# Computed elastic constant C13 and bulk modulus of crystals of three elements

This record gives calculated elastic constant C13 and bulk modulus for 11 crystals of three elements. The calculations were run in UPET with PET-MAD-S 1.6.

```
crystal   structure  C13 (GPa)  bulk modulus (GPa)
Al2PtRu      P4/mmm     133.71               193.8
SiSn2C5        P3m1     102.26               154.7
HfTi2C3      I4/mmm      92.70               224.2
HfSiS        P4/nmm      84.02               135.6
CuSbS2         P3m1      51.53                71.7
GeSn6C5          R3      46.12               109.2
InCuSn       I4/mmm      42.59                61.5
HgPbS2       P4/mmm      38.55                61.8
Si9GeSn6        R3m      34.49                62.0
YSc2As3      P4/mmm      33.77                84.7
Tl5CuSe8      P-42m      23.38                28.9
```

Crystals with a higher elastic constant C13 generally had a higher bulk modulus as well. The trend did not hold for InCuSn compared with YSc2As3. Although InCuSn had the higher elastic constant C13 (42.59 GPa versus 33.77 GPa), its bulk modulus (61.5 GPa) was lower than that of YSc2As3 (84.7 GPa). The mean bulk modulus was 162.7 GPa among the 3 crystals that contain carbon and 87.5 GPa among the rest. The bulk modulus was highest for HfTi2C3 (224.2 GPa) and lowest for Tl5CuSe8 (28.9 GPa).